### Table: distance to the site's neighbours, change in volume per atom and substitution energy for gallium-doped crystals that contain palladium

Here we collect 10 gallium-doped crystals that contain palladium and their distance to the site's neighbours, change in volume per atom and substitution energy. Every value was calculated with PBEsol, using VASP.

| crystal | crystal structure | defect | mean distance to neighbours (Å) | change in volume (%) | substitution energy (eV) |
|---|---|---|---|---|---|
| Cs2PdCl4 | P4/mmm | Ga-doped, cell of 28 atoms | 2.178 | 2.00 | -0.70 |
| Pd2Si | antifluorite | Ga-doped, cell of 24 atoms | 2.508 | 0.66 | 0.26 |
| Al3Pd4Ge | R3 | Ga-doped, cell of 32 atoms | 2.615 | -0.27 | -0.79 |
| PdPtGe | P-62m | Ga-doped, cell of 27 atoms | 2.626 | -0.07 | -0.19 |
| ZnAl4Pd | R-3m | Ga-doped, cell of 24 atoms | 2.635 | 0.80 | -0.06 |
| HfPdSi | Pnma | Ga-doped, cell of 24 atoms | 2.667 | 0.59 | 0.92 |
| Pd | fcc | Ga-doped, cell of 27 atoms | 2.715 | -0.21 | -2.20 |
| Pd2Pt | P-3m1 | Ga-doped, cell of 27 atoms | 2.725 | -0.31 | -1.74 |
| AuPd | R-3m | Ga-doped, cell of 32 atoms | 2.773 | -0.61 | -1.40 |
| HgPd | P4/mmm | Ga-doped, cell of 32 atoms | 2.825 | -0.84 | -0.58 |

There is a rough trend that the distance to the site's neighbours is smaller where the change in volume per atom is larger. The trend breaks for Ga-doped HfPdSi and Ga-doped Al3Pd4Ge. Ga-doped HfPdSi has a change in volume per atom of 0.59 % and Ga-doped Al3Pd4Ge one of -0.27 %, yet the distance to the site's neighbours is 2.667 Å for Ga-doped HfPdSi and 2.615 Å for Ga-doped Al3Pd4Ge, so larger for Ga-doped HfPdSi. The change in volume per atom ranges from -0.84 % for Ga-doped HgPd up to 2.00 % for Ga-doped Cs2PdCl4.